The values in this table were calculated, not taken from elsewhere: surface energy and mean nearest-neighbour distance for 16 films that contain tungsten, from EAM runs in LAMMPS 22 Jul 2025.

```
crystal       crystal structure    film  surface energy (J/m²)  mean nearest-neighbour distance (Å)
W3Mo2(100)                 C2/m  19.2 Å                   3.01                                2.708
TiTa2W3(100)               P2/m  11.2 Å                   2.81                                2.708
TaW(100)                   Cmmm  12.8 Å                   2.65                                2.763
W5Mo(010)                  Cmmm  13.5 Å                   2.62                                2.727
WMo4(100)                  C2/m  12.9 Å                   2.45                                2.694
W2Mo3(010)                 Fmmm   8.9 Å                   2.32                                2.713
TiW2(100)                  C2/m   3.9 Å                   2.31                                2.640
Ta2W2Mo(010)                 Cm   9.0 Å                   2.28                                2.727
TiW(100)                   Cmmm   9.4 Å                   2.25                                2.762
TaWMo3(010)                  Cm   8.9 Å                   2.24                                2.713
Ta2WMo2(010)               Fmmm   6.9 Å                   2.19                                2.742
TiTaW2(010)                Cmm2   9.2 Å                   2.08                                2.758
Co3W(111)            Cu3Au type   6.2 Å                   2.01                                2.541
TaAgW3(010)                  Cm   6.8 Å                   1.91                                2.715
Ag2W3(010)                 Fmmm   8.9 Å                   1.77                                2.752
AgW2(11-20)           CdI2 type   4.6 Å                   1.60                                2.712
```

The mean nearest-neighbour distance did not follow the surface energy in any clear way here. For the 3 crystals that contain silver, the surface energy averaged 1.76 J/m², compared with 2.40 J/m² for the remaining ones.